We ran HISS calculations in the unnamed code on 10 films with (001) faces, and the table shows the resulting electron affinity, ionisation energy and band gap. Before these calculations, all structures were relaxed with HSE06.

```
crystal	crystal structure	film	electron affinity (eV)	ionisation energy (eV)	band gap (eV)
BaTiS4(001)	C2/c	11.1 Å	3.488	6.136	2.648
GeN2(001)	Pa-3	7.0 Å	3.110	5.825	2.715
Bi2SO2(001)	Pnnm	7.6 Å	2.911	5.673	2.762
GaBiO3(001)	Pcca	14.9 Å	2.323	5.871	3.548
Ca2PN3(001)	Cmce	5.6 Å	1.405	5.035	3.630
Ag2SeO4(001)	Fddd	6.3 Å	4.572	8.613	4.042
Ba2CuP2O8(001)	C2/m	19.8 Å	2.693	7.370	4.677
ScVO4(001)	I4_1/a	13.2 Å	4.793	9.637	4.845
BaMoO4(001)	I4_1/a	12.6 Å	2.331	8.684	6.354
SrGeF6(001)	Fm-3m	12.6 Å	2.033	11.390	9.358
```

SrGeF6(001) shows the highest ionisation energy in this set, 11.390 eV, and Ca2PN3(001) the lowest, 5.035 eV. On the whole, the ionisation energy follows the band gap: where the band gap is larger, the ionisation energy tends to be higher too. The tendency does not hold for Ca2PN3(001) and BaTiS4(001). Although the band gap of Ca2PN3(001) is larger (3.630 eV against 2.648 eV), its ionisation energy is lower than that of BaTiS4(001) (5.035 eV against 6.136 eV).